We now look at 9 crystals of space group I4/mmm. Their Young's modulus, elastic constant C11 and elastic constant C12, as given below, come from EAM calculations carried out in LAMMPS.

```
crystal   Young's modulus (GPa)  C11 (GPa)  C12 (GPa)
TaMo2                       263     360.51     176.79
TiW2                        291     361.64     159.66
Fe3Pd2                      131     210.44     153.69
CoNi2Pd                     153     201.58     145.36
Co2NiAg                     114     171.22     138.71
Al4Pt                       106     179.49      75.93
CoNi8                       216     317.27      73.63
Cu4Ag5                       96     178.72      70.19
Fe2CoNi2                    149     262.73      50.42
```

The highest Young's modulus in the table belongs to TiW2 (291 GPa). The lowest Young's modulus belongs to Cu4Ag5 (96 GPa). Crystals with a higher elastic constant C11 mostly have a higher Young's modulus as well, although this is a tendency rather than a strict rule. An exception appears with Fe3Pd2 and CoNi2Pd. The Young's modulus of Fe3Pd2 is lower (131 GPa, against 153 GPa for CoNi2Pd), even though Fe3Pd2 has the higher elastic constant C11 (210.44 GPa, against 201.58 GPa).